Using ABINIT with PBE, densities of states near the Fermi level were computed for 11 crystals that contain tin, and these values make up the table below. The crystal structures used here had previously been relaxed with PBEsol. Unlike the other columns, the mean atomic mass comes from the chemical formula, not from the calculations.

| crystal | structure | mean atomic mass (u) | DOS within 0.2 eV of the Fermi level (states/eV per atom) |
|---|---|---|---|
| SrTi2SnS6 | P4/mmm | 49.44 | 0.276 |
| MgZrRuSn | F-43m | 83.83 | 0.450 |
| GeSn2Sb | Cm | 107.95 | 0.448 |
| V3GeSnC3 | Pmm2 | 47.52 | 0.538 |
| GeSn | zinc blende | 95.67 | 0.039 |
| CuAg5Sn2 | Pmm2 | 105.04 | 0.268 |
| GaGeSn2 | Cm | 94.94 | 0.423 |
| SnC | P3m1 | 65.36 | 0.100 |
| Li4SnH4 | I4/m | 16.72 | 0.159 |
| LiMgSn | half-Heusler | 49.98 | 0.424 |
| SnC3 | Imm2 | 38.69 | 0.228 |

Plotted against each other, mean atomic mass and density of states near the Fermi level would show no clear trend in this table. Of all entries, V3GeSnC3 shows the highest density of states near the Fermi level (0.538 states/eV per atom), while GeSn shows the lowest (0.039 states/eV per atom). Similar mean atomic mass does not guarantee similar density of states near the Fermi level, as GeSn (95.67 u, 0.039 states/eV per atom) and GaGeSn2 (94.94 u, 0.423 states/eV per atom) show.